## Crystals with the wurtzite structure: density and lattice parameter a

For 8 crystals with the wurtzite structure, we compute the density and lattice parameter a with PBEsol+D3, using SIESTA 5.4.2, and collect the results in the table below. We obtain the mean atomic mass from the formula, not from the calculations.

| crystal | mean atomic mass (u) | density (g/cm³) | a (Å) |
|---|---|---|---|
| GaSb | 95.7 | 5.57 | 4.309 |
| InAs | 94.9 | 5.59 | 4.296 |
| CdSe | 95.7 | 5.76 | 4.283 |
| CdS | 72.2 | 4.95 | 4.107 |
| ZnS | 48.7 | 4.32 | 3.755 |
| InN | 64.4 | 6.84 | 3.548 |
| ZnO | 40.7 | 5.79 | 3.231 |
| SiC | 20.0 | 3.20 | 3.083 |

GaSb has the largest lattice parameter a in the table (4.309 Å), and SiC has the smallest lattice parameter a (3.083 Å). Crystals with a higher mean atomic mass tend to have a larger lattice parameter a as well. CdSe does not follow this trend. Its mean atomic mass is higher than that of InAs (95.7 u against 94.9 u), but its lattice parameter a is smaller (4.283 Å against 4.296 Å).